**Table of mean nearest-neighbour distance, formation energy and density: crystals of space group R3m that contain tin**

We ran SevenNet-l3i5 calculations in SevenNet 0.13.0 for 7 crystals of space group R3m that contain tin, and the table shows the resulting mean nearest-neighbour distance, formation energy and density. Keep in mind that the mean atomic mass comes from the chemical formula, not from the calculations.

| crystal | mean nearest-neighbour distance (Å) | mean atomic mass (u) | formation energy (eV/atom) | density (g/cm³) |
|---|---|---|---|---|
| HgSiSnO | 2.26 | 90.8 | -0.121 | 6.320 |
| ZrTiSn2O6 | 2.03 | 47.3 | -2.328 | 5.544 |
| Ge4Sn5C | 2.52 | 89.6 | 0.294 | 5.583 |
| Li2Sn2C3 | 2.14 | 41.0 | 0.782 | 4.849 |
| ZrSnSe3 | 2.64 | 89.4 | -0.841 | 4.812 |
| Ag3Au3Sn2 | 2.90 | 144.0 | -0.038 | 12.088 |
| SiSn3 | 2.69 | 96.1 | 0.119 | 5.022 |

The mean nearest-neighbour distance spans from 2.03 Å for ZrTiSn2O6 up to 2.90 Å for Ag3Au3Sn2. Looking at mean atomic mass and mean nearest-neighbour distance side by side, most crystals with a higher mean atomic mass also show a larger mean nearest-neighbour distance. One exception is HgSiSnO. Its mean atomic mass is higher than that of ZrSnSe3 (90.8 u against 89.4 u), yet its mean nearest-neighbour distance is smaller (2.26 Å against 2.64 Å).